The table below gives the maximum atomic spin moment and defect formation energy of 20 point defects in crystals that contain magnesium, calculated with r2SCAN in GPAW.

```
crystal    crystal structure                                      defect  max. spin moment of an atom (μB)  defect formation energy (eV)
SrMg2Bi2               P-3m1           Mg interstitial, cell of 31 atoms                              0.00                           1.8
Mg8SiGe3               Pm-3m           Ge interstitial, cell of 25 atoms                              0.00                           2.3
Mg2AlIN2               I-4m2                 I vacancy, cell of 29 atoms                              0.01                           1.9
MgO                rock salt                Mg vacancy, cell of 31 atoms                              0.13                           9.3
Mg3ZnO4                 Cmmm                Zn vacancy, cell of 31 atoms                              0.15                           5.8
MgTe                wurtzite                Mg vacancy, cell of 35 atoms                              0.18                           2.4
Sr4MgZnN4               Cmmm  Sr vacancy (site 2 of 2), cell of 29 atoms                              0.18                           5.3
KMgF3       cubic perovskite                Mg vacancy, cell of 39 atoms                              0.19                          14.1
Mg2TiSiO6                 R3         Mg-on-Ti antisite, cell of 40 atoms                              0.19                           7.0
MgTiAl2O6              P-3m1                Mg vacancy, cell of 39 atoms                              0.23                          10.1
Mg2GeO4               spinel                Mg vacancy, cell of 27 atoms                              0.24                           9.4
MgZn2O3                   R3  Mg vacancy (site 1 of 2), cell of 23 atoms                              0.24                           8.8
Mg5ZnO6                 P31m  Mg vacancy (site 2 of 2), cell of 35 atoms                              0.24                           9.1
MgAlInO4                Imma                Mg vacancy, cell of 27 atoms                              0.32                           9.0
Mg2TiGeO6                 R3           Cu interstitial, cell of 41 atoms                              0.34                           4.5
MgZnO2                  R-3m            F interstitial, cell of 29 atoms                              0.34                           1.8
MgTiO3                  C2/m   O vacancy (3-fold site), cell of 29 atoms                              0.53                           6.5
MgNiO2                  R-3m            H interstitial, cell of 29 atoms                              1.68                           2.2
MgMnO3                   R-3                Mg vacancy, cell of 39 atoms                              2.78                           8.6
MgCr2O4               spinel         Cr-on-Mg antisite, cell of 28 atoms                              3.37                           3.4
```

No clear trend links the maximum atomic spin moment to the defect formation energy in the data shown.

Defect energies are given for neutral defects, with atoms exchanged with the pure elements.